# The effective electron mass and band gap of crystals with the half-Heusler structure

The values in the table were not taken from experiment but calculated with PBE in CP2K 2026.2: they gave the effective electron mass and band gap of 6 crystals with the half-Heusler structure. We took the crystal structures as previously relaxed with PBEsol. Only the mean atomic mass was independent of the calculations, being fixed by the formula of each crystal.

```
crystal  electron mass (mₑ)  band gap (eV)  mean atomic mass (u)
TiNiSn                 0.76          0.500                    75
VCoSi                  0.33          0.538                    46
ZrNiSn                 0.55          0.563                    90
HfNiSi                 0.65          0.737                    88
TiNiSi                 0.89          0.808                    45
NbCoPb                 1.38          0.950                   120
```

- When the crystals were compared by effective electron mass and by band gap, a larger effective electron mass was mostly matched by a larger band gap.
- Comparing TiNiSn with ZrNiSn gave a counterexample. The effective electron mass of TiNiSn, 0.76 mₑ, was larger than that of ZrNiSn, 0.55 mₑ, whereas its band gap, 0.500 eV, was smaller than the 0.563 eV found for ZrNiSn.
- The effective electron mass was largest for NbCoPb and smallest for VCoSi, with values of 1.38 mₑ and 0.33 mₑ.